## Calculated change in volume per atom, distance to the site's neighbours and density of states near the Fermi level of point defects in crystals that contain tin

Listed below are 13 point defects in crystals that contain tin with their change in volume per atom, distance to the site's neighbours and density of states near the Fermi level, all calculated with PBE using CP2K.

```
crystal    crystal structure                      defect  change in volume (%)  mean distance to neighbours (Å)  DOS within 0.4 eV of the Fermi level (states/eV per atom)
Ba2TaSnO6             P4/mmm                     16.7% H                 3.465                            2.178                                                       0.18
Hf2SnC              P6_3/mmc                      25% Zr                 1.110                            2.322                                                       0.36
Ge5Sn3                    Pm                    8.33% Ga                -1.485                            2.523                                                       0.12
SiGe2Sn                 P3m1                      25% In                -0.528                            2.610                                                       0.15
ZnSnAs2                  R3m                    7.14% Se                 1.145                            2.628                                                       0.13
Si3Ge3Sn4               Imm2                      25% Al                -4.012                            2.634                                                       0.17
Si2GeSn                 P3m1                    12.5% Bi                 0.752                            2.720                                                       0.15
SiSn                    P3m1  Sb-doped, cell of 24 atoms                 0.619                            2.739                                                       0.24
Si4GeSn3                  P2                    12.5% Bi                 6.200                            2.795                                                       0.19
SiGeSn2                  R3m                      25% Sb                 3.956                            2.813                                                       0.25
PtSn               NiAs type                    6.25% Ag                 0.683                            2.846                                                       0.41
Sn                  I4_1/amd                    12.5% Al                -4.383                            2.982                                                       0.51
SnAs               rock salt                    6.25% Sb                 1.452                            3.018                                                       0.39
```

Crystals with a higher density of states near the Fermi level tend to have a larger distance to the site's neighbours. Hf2SnC with 25% Zr and Si2GeSn with 12.5% Bi are one exception to this tendency: Hf2SnC with 25% Zr has the higher density of states near the Fermi level (0.36 states/eV per atom against 0.15 states/eV per atom), yet its distance to the site's neighbours is smaller (2.322 Å against 2.720 Å). Averaged over the 6 crystals that contain germanium, the density of states near the Fermi level is 0.17 states/eV per atom. The remaining crystals average 0.32 states/eV per atom. Sn with 12.5% Al has the highest density of states near the Fermi level in the set, 0.51 states/eV per atom, while Ge5Sn3 with 8.33% Ga has the lowest density of states near the Fermi level, 0.12 states/eV per atom.